## Computed minimum direct gaps for crystals that contain magnesium

The minimum direct gaps given here for 16 crystals that contain magnesium are results of PBE0@PBE calculations run in GPAW. The crystal structures had been relaxed beforehand with a different method, rev-vdW-DF2. The mean atomic mass column is derived from the formula, not from the calculations.

```
crystal,minimum direct gap (eV),mean atomic mass (u)
MgSnO2 (P4mm),3.611,43.8
MgB2H8 (P-3m1),6.870,4.9
MgSnSeS (P-6m2),1.916,63.5
MgIn2H8 (P-3m1),5.300,23.8
Mg2GeSnO4 (Cm),3.948,38.0
MgPbS2 (R3m),3.093,73.9
MgPb3O4 (I4mm),3.898,88.7
MgGeO2 (Cmc2_1),4.005,32.2
Mg2CdPbO4 (P4mm),2.900,54.0
Mg3GeO4 (Cm),4.397,26.2
MgSn3O4 (P4mm),3.061,55.6
MgSn3O4 (I4mm),3.413,55.6
MgSnO2 (Cm),3.521,43.8
MgSnS2 (P-6m2),1.889,51.8
Mg2CdSnO4 (P4mm),2.847,43.0
MgSn2O3 (P4/nmm),3.230,51.6
```

A higher mean atomic mass mostly goes with a smaller minimum direct gap in this table. The tendency does not hold for MgPb3O4 and Mg2CdSnO4. Although MgPb3O4 has a higher mean atomic mass, 88.7 u against 43.0 u, its minimum direct gap of 3.898 eV is larger than the 2.847 eV of Mg2CdSnO4. A similar exception appears for MgPbS2 relative to MgSnS2. Its mean atomic mass is higher (73.9 u against 51.8 u), while its minimum direct gap is larger (3.093 eV against 1.889 eV).